The table below lists the ionisation energy, electron affinity and band gap of 10 films that contain gallium, as they were calculated with HSE06 in VASP. The calculations started from structures that had already been relaxed with PBEsol.

| crystal | crystal structure | film | ionisation energy (eV) | electron affinity (eV) | band gap (eV) |
|---|---|---|---|---|---|
| GaN(110) | – | 8 Å, Ga at the surface | 5.033 | 4.791 | 0.2 |
| AlGaInP3(11-20) | P3m1 | 5.9 Å | 5.889 | 4.697 | 1.2 |
| GaCuTe2(110) | I-42d | 6.4 Å | 5.449 | 4.560 | 0.9 |
| AlGaO3(11-20) | R3c | 9.8 Å | 8.231 | 4.294 | 3.9 |
| Al4GaAs5(100) | I-4 | 9.0 Å | 5.276 | 4.205 | 1.1 |
| GaAs(110) | zinc blende | 10.1 Å | 5.325 | 3.956 | 1.4 |
| Ga4InAs5(100) | I-4 | 18.2 Å | 5.313 | 3.886 | 1.4 |
| AlGaSbP(11-20) | P3m1 | 8.2 Å | 5.439 | 3.598 | 1.8 |
| Al3GaSb4(11-20) | R3m | 4.4 Å | 5.477 | 3.535 | 1.9 |
| ScGaN2(11-20) | P3m1 | 6.7 Å | 5.110 | 2.057 | 3.1 |

In most cases, a crystal with a larger band gap than another had a smaller electron affinity. One exception was AlGaO3(11-20): its band gap was larger than that of Ga4InAs5(100) (3.9 eV against 1.4 eV), yet its electron affinity, 4.294 eV, was larger than the 3.886 eV of Ga4InAs5(100).